# Comparing defect formation energy, outward shift of the neighbours and maximum shift of a host atom across iron vacancies

Below are 11 iron vacancies. Their defect formation energy, outward shift of the neighbours and maximum shift of a host atom come from calculations with PBEsol in the unnamed code.

| crystal | crystal structure | defect | defect formation energy (eV) | mean outward shift of neighbours (Å) | max. shift of a host atom (Å) |
|---|---|---|---|---|---|
| CaFeSO | P6_3mc | Fe vacancy, cell of 31 atoms | 0.61 | 0.4 | 0.394 |
| CaFeSeO | Pnma | Fe vacancy, cell of 31 atoms | 0.26 | 0.2 | 0.318 |
| FePI | Pmn2_1 | Fe vacancy, cell of 23 atoms | 1.68 | 0.2 | 0.277 |
| LaFeSi | P4/nmm | Fe vacancy, cell of 23 atoms | 1.53 | −0.1 | 0.157 |
| Al2Fe | Fddd | Fe vacancy, cell of 47 atoms | 2.39 | 0.0 | 0.127 |
| Fe2Ni | Immm | Fe vacancy, cell of 26 atoms | 1.81 | 0.0 | 0.122 |
| Fe6CoPt | R-3m | Fe vacancy (next to 3 Co, 10 Fe and 1 Pt), cell of 31 atoms | 2.24 | 0.0 | 0.113 |
| Al5Fe3 | P4/mmm | Fe vacancy (site 1 of 2), cell of 31 atoms | 0.86 | −0.1 | 0.079 |
| FeS2 | Pnnm | Fe vacancy, cell of 23 atoms | 3.35 | 0.0 | 0.073 |
| Fe | bcc | Fe vacancy, cell of 31 atoms | 2.51 | −0.1 | 0.061 |
| Ga5Fe3Co8 | R-3m | Fe vacancy (site 1 of 2), cell of 47 atoms | 2.12 | 0.0 | 0.047 |

In most cases, a higher defect formation energy goes with a smaller maximum shift of a host atom. There may be exceptions. Compare the Fe vacancy in Al2Fe with the Fe vacancy in Al5Fe3. The defect formation energy is higher for the Fe vacancy in Al2Fe (2.39 eV) than for the Fe vacancy in Al5Fe3 (0.86 eV). But the maximum shift of a host atom of the Fe vacancy in Al2Fe (0.127 Å) is larger than that of the Fe vacancy in Al5Fe3 (0.079 Å). In the table, the maximum shift of a host atom ranges from 0.047 Å for the Fe vacancy in Ga5Fe3Co8 to 0.394 Å for the Fe vacancy in CaFeSO. So the Fe vacancy in CaFeSO has the largest maximum shift of a host atom and the Fe vacancy in Ga5Fe3Co8 the smallest maximum shift of a host atom. Each defect is neutral. Its energy is for atoms taken from or given to the pure elements.